We consider 8 crystals of space group F-43m that contain germanium. Their elastic constant C12, elastic constant C44 and longitudinal speed of sound were calculated at the PET-OMat-S level with UPET 0.3.1 and are listed in the table.

\begin{tabular}{lrrr}
\hline
crystal & C12 (GPa) & C44 (GPa) & longitudinal speed of sound (km/s) \\
\hline
ZnRhIrGe & 171.0 & 59 & 4.451 \\
Ni4GeS8 & 33.2 & 28 & 4.518 \\
Li2ZnGe & 38.7 & 53 & 4.702 \\
MnCoRhGe & 155.1 & 94 & 5.390 \\
Fe2CoGe & 167.0 & 122 & 6.003 \\
TiMnRhGe & 116.8 & 98 & 6.168 \\
GeSnO4 & 84.6 & 28 & 6.349 \\
SiGeO4 & 112.5 & 63 & 8.739 \\
\hline
\end{tabular}

As a rule, though not without exceptions, the crystals with the higher elastic constants C44 also show the higher elastic constants C12. An example that departs from the trend is TiMnRhGe. Its elastic constant C44 of 98 GPa lies above the 59 GPa of ZnRhIrGe, yet its elastic constant C12 is lower: 116.8 GPa against 171.0 GPa.